### Crystals that contain oxygen: band gap and effective electron mass

Listed here are 11 crystals that contain oxygen with their band gap and effective electron mass, all calculated at the optB86b-vdW level using VASP. The geometries used here come from an earlier relaxation with PBEsol.

| crystal | structure | band gap (eV) | electron mass (mₑ) |
|---|---|---|---|
| LaYAl2O6 | I-42m | 3.71 | 0.66 |
| LaLuAl2O6 | I-42m | 3.91 | 0.73 |
| Sn3O4 | P4_2/mbc | 1.44 | 0.31 |
| LiNbO2 | P6_3/mmc | 1.66 | 1.67 |
| TiSnPb2O6 | Amm2 | 2.30 | 0.36 |
| SnPb5O8 | P4_22_12 | 1.42 | 0.37 |
| BeWO4 | F-43m | 4.67 | 2.77 |
| Sn9Pb3O16 | C222 | 0.30 | 0.27 |
| K3NaTe2O6 | P-3 | 3.57 | 1.19 |
| Na3MnPCO7 | P2_1/m | 2.11 | 0.54 |
| Pb3O4 | P4_2/mbc | 1.19 | 0.37 |

On the whole, the band gap is larger where the effective electron mass is larger. Compare LiNbO2 and LaYAl2O6: 1.67 mₑ against 0.66 mₑ for the effective electron mass, but 1.66 eV against 3.71 eV for the band gap, so the band gap of LiNbO2 is smaller despite its larger effective electron mass. Splitting the table, the 4 crystals that contain lead give a mean band gap of 1.30 eV, the remainder 3.01 eV.